The static permittivity and lattice parameter c of crystals of space group P-31m

Listed below are 7 crystals of space group P-31m together with their static permittivity and lattice parameter c, as calculated with PBE+D3(BJ) using VASP 6.6.1.

| crystal | static relative permittivity | c (Å) |
|---|---|---|
| SbI3 | 18 | 6.8856 |
| BiI3 | 14 | 6.9260 |
| AsI3 | 22 | 6.7887 |
| ScI3 | 10 | 6.7653 |
| YI3 | 8 | 6.9104 |
| BiCl3 | 12 | 6.0248 |
| BiBr3 | 12 | 6.4131 |

Among these crystals, AsI3 has the highest static permittivity, at 22, and YI3 the lowest, at 8. No clear trend connects the lattice parameter c with the static permittivity among these crystals. Although the lattice parameter c of AsI3 (6.7887 Å) is close to that of ScI3 (6.7653 Å), their static permittivity differs clearly: 22 against 10.